# Calculated density, volume per atom and minimum optical phonon frequency across crystals of space group P3m1

Using GFN1-xTB in tblite, we calculated the density, volume per atom and minimum optical phonon frequency of 10 crystals of space group P3m1, and the results are listed below.

\begin{tabular}{lrrr}
\hline
crystal & density (g/cm³) & volume per atom (Å³) & min. optical phonon at Γ (cm⁻¹) \\
\hline
Al6SbP5 & 2.76 & 22.0 & 19.53 \\
Al3AsP2 & 2.81 & 21.5 & 60.25 \\
AlGaAsP3 & 3.21 & 22.8 & -30.19 \\
Ga5In3P8 & 4.13 & 23.6 & 28.52 \\
Ga3AsP2 & 4.17 & 23.0 & 53.74 \\
In3AsP2 & 4.93 & 27.0 & 29.31 \\
Ga6As5N & 5.06 & 22.1 & 30.53 \\
Ge15Pb & 5.33 & 25.2 & 21.42 \\
SnC7 & 5.63 & 7.5 & 105.83 \\
In3BN4 & 5.93 & 14.4 & -323.74 \\
\hline
\end{tabular}

In this table, volume per atom and minimum optical phonon frequency show no clear relation to each other.

The table lists phonon frequencies. Those with a minus sign are imaginary, so a structure that has one is not stable in this form.